**Calculated volume per atom and density of crystals that contain magnesium**

This table holds calculated volume per atom and density for 18 crystals that contain magnesium. The calculations used MACE-MPA-0 as implemented in MACE. The mean atomic mass requires no calculation beyond the formula.

```
crystal                    mean atomic mass (u)  volume per atom (Å³)  density (g/cm³)
Mg3SnPb2Se6 (C2/m)                        89.99                25.180              5.9
MgMnTe2 (P-4m2)                           83.61                33.774              4.1
Mg2Zn2Te3Se (Fmm2)                        80.14                30.326              4.4
Mg2Cu4SiSn (P-3m1)                        56.20                15.573              6.0
Mg2Cd (Cmcm)                              53.67                21.965              4.1
MgCu2 (cubic Laves)                       50.47                14.568              5.8
MgZn5S6 (Cm)                              45.30                20.742              3.6
Mg3Se2S (I-4m2)                           43.82                25.851              2.8
MgAgF3 (cubic perovskite)                 37.83                12.599              5.0
MgZnGe2O4 (Cm)                            37.37                13.527              4.6
MgCu6O7 (C2/m)                            36.97                 9.558              6.4
Mg3SiSe (P3m1)                            35.99                22.627              2.6
MgSc2S4 (spinel)                          34.64                21.983              2.6
Mg2GeSnO6 (Cc)                            33.59                13.177              4.2
MgTi4CoO8 (F-43m)                         28.76                11.170              4.3
MgTi4NiO8 (F-43m)                         28.75                11.172              4.3
Mg5Zn3O8 (R3m)                            27.85                 9.909              4.7
Mg4ZnO5 (Immm)                            24.26                 9.749              4.1
```

- Of all entries, MgMnTe2 shows the largest volume per atom (33.774 Å³) and MgCu6O7 the smallest volume per atom (9.558 Å³).
- A larger volume per atom mostly goes with a higher mean atomic mass in this table.
- Mg3SiSe runs against this: its volume per atom is larger than that of MgCu2 (22.627 Å³ against 14.568 Å³), yet its mean atomic mass is lower (35.99 u against 50.47 u).
- The same holds for Mg3Se2S against Mg2Cu4SiSn: volume per atom 25.851 Å³ against 15.573 Å³, hence larger for Mg3Se2S, while the mean atomic mass of Mg3Se2S (43.82 u) is lower than the 56.20 u of Mg2Cu4SiSn.